### Summary of computed shear modulus, Debye temperature, elastic constant C33 and mean nearest-neighbour distance for crystals of space group R3m

The following table contains the calculated shear modulus, Debye temperature, elastic constant C33 and mean nearest-neighbour distance for 9 crystals of space group R3m. All values were obtained with PBEsol in GPAW 26.7.0.

\begin{tabular}{lrrrr}
\hline
crystal & shear modulus (GPa) & elastic Debye temperature (K) & C33 (GPa) & mean nearest-neighbour distance (Å) \\
\hline
CsGeI3 & 9 & 131.3 & 21 & 3.093 \\
CsGeBr3 & 11 & 161.3 & 22 & 2.883 \\
CsGeCl3 & 11 & 191.3 & 23 & 2.699 \\
Hg2TeSe & 14 & 138.8 & 74 & 2.700 \\
GeSnTeSe & 30 & 243.1 & 56 & 2.852 \\
SnPbSeS & 32 & 240.3 & 83 & 2.921 \\
VInC2 & 47 & 399.7 & 248 & 1.943 \\
Al2CS & 59 & 629.5 & 172 & 2.036 \\
HfFe2MoSb2 & 84 & 370.0 & 272 & 2.482 \\
\hline
\end{tabular}

On the whole, the shear modulus and the elastic constant C33 rose together: crystals whose shear modulus was higher mostly also had a higher elastic constant C33. For GeSnTeSe and Hg2TeSe, the relation was reversed: GeSnTeSe had the higher shear modulus (30 GPa, compared with 14 GPa), yet its elastic constant C33 (56 GPa) was lower than that of Hg2TeSe (74 GPa). Grouping the crystals showed that the 4 that contain germanium had an average elastic constant C33 of 30 GPa, while the remaining ones had an average of 170 GPa. In the series CsGeCl3 23 GPa, CsGeBr3 22 GPa, CsGeI3 21 GPa, where only one element changed down a group, the elastic constant C33 decreased at each step. The highest elastic constant C33 in the set belonged to HfFe2MoSb2, at 272 GPa, while CsGeI3 had the lowest elastic constant C33, at 21 GPa. These calculations did not establish whether every crystal listed can be synthesised. Some are known only as hypothetical structures.